# Table of elastic constant C44, volume per atom, elastic constant C12 and shear modulus across crystals that contain molybdenum

This memo covers 17 crystals that contain molybdenum. Their elastic constant C44, volume per atom, elastic constant C12 and shear modulus come from PET-MAD-S 1.6 calculations run in UPET and are given in the table that follows.

| crystal | structure | C44 (GPa) | volume per atom (Å³) | C12 (GPa) | shear modulus (GPa) |
|---|---|---|---|---|---|
| HfTi2MoN4 | P3m1 | 152.9 | 10.063 | 148.42 | 178 |
| WMo2N3 | P-3m1 | 238.5 | 9.989 | 205.69 | 177 |
| WMo3N4 | P-6m2 | 174.7 | 10.064 | 196.80 | 158 |
| VMo2N3 | R32 | 132.1 | 9.594 | 185.65 | 148 |
| Nb2Mo3N5 | P-6m2 | 113.4 | 10.415 | 160.58 | 137 |
| MoSi2 | P6_222 | 139.9 | 13.237 | 58.53 | 136 |
| W2MoN3 | P-62c | 94.0 | 10.092 | 202.09 | 129 |
| ZrMoCN | R3m | 145.6 | 11.330 | 196.02 | 120 |
| Re2MoO9 | P-3m1 | 189.0 | 13.284 | 127.69 | 118 |
| W3MoO12 | P4/mmm | 63.6 | 13.656 | 44.07 | 117 |
| RhMo3 | Pm-3n | 74.7 | 15.203 | 112.60 | 96 |
| Ti2MoSi2C5 | R3m | 68.5 | 11.947 | 107.99 | 93 |
| Al5AgWMo | P4/mmm | 98.5 | 15.314 | 141.69 | 92 |
| NbPtMo2 | P4_2/mmc | 54.2 | 16.084 | 121.58 | 68 |
| MoPbO3 | cubic perovskite | 48.1 | 12.692 | 149.48 | 57 |
| CdMoSiO6 | P312 | 36.6 | 11.172 | 170.60 | 56 |
| BaMoGeO6 | P312 | 31.7 | 14.481 | 113.74 | 37 |

The elastic constant C12 spans a range from 44.07 GPa for W3MoO12 up to 205.69 GPa for WMo2N3. Sorting by elastic constant C12 and by volume per atom gives broadly opposite orders, since crystals with a higher elastic constant C12 tend to have a smaller volume per atom. When ZrMoCN and HfTi2MoN4 are compared, the tendency is reversed: ZrMoCN has the higher elastic constant C12, 196.02 GPa against 148.42 GPa, yet its volume per atom is larger, 11.330 Å³ against 10.063 Å³. The 7 crystals that contain nitrogen have a mean elastic constant C12 of 185.04 GPa. The others average 114.80 GPa. HfTi2MoN4 and MoPbO3 have nearly the same elastic constant C12 (148.42 GPa and 149.48 GPa), but clearly different volume per atom: 10.063 Å³ against 12.692 Å³.